Crystals of space group P-62m: transverse speed of sound and bulk modulus

This table lists transverse speed of sound and bulk modulus for 13 crystals of space group P-62m, all calculated with PET-OMat-S in UPET 0.3.1.

| crystal | transverse speed of sound (km/s) | bulk modulus (GPa) |
|---|---|---|
| ZrHfAl2Fe2 | 2.4 | 134.77 |
| Hf6Ga2Mo | 1.5 | 111.12 |
| Hf2NbMo3N6 | 4.2 | 312.43 |
| RuWSi | 3.1 | 258.16 |
| PdPtSi | 2.1 | 188.80 |
| RuMoSi | 3.4 | 241.91 |
| ThCoSn | 2.1 | 108.27 |
| TiTaSi | 3.3 | 172.71 |
| Co3W3SiGe2 | 2.9 | 235.36 |
| TiWGe | 2.6 | 185.18 |
| Fe6SiGe2 | 2.6 | 142.33 |
| Ta6NiGe2 | 2.4 | 194.08 |
| HfZnGa | 2.3 | 105.96 |

The range of transverse speed of sound runs from 1.5 km/s for Hf6Ga2Mo up to 4.2 km/s for Hf2NbMo3N6. There's a general trend here: the higher the bulk modulus, the higher the transverse speed of sound, more or less. One exception is PdPtSi against ZrHfAl2Fe2: PdPtSi has the higher bulk modulus (188.80 GPa versus 134.77 GPa), but its transverse speed of sound is lower, 2.1 km/s versus 2.4 km/s.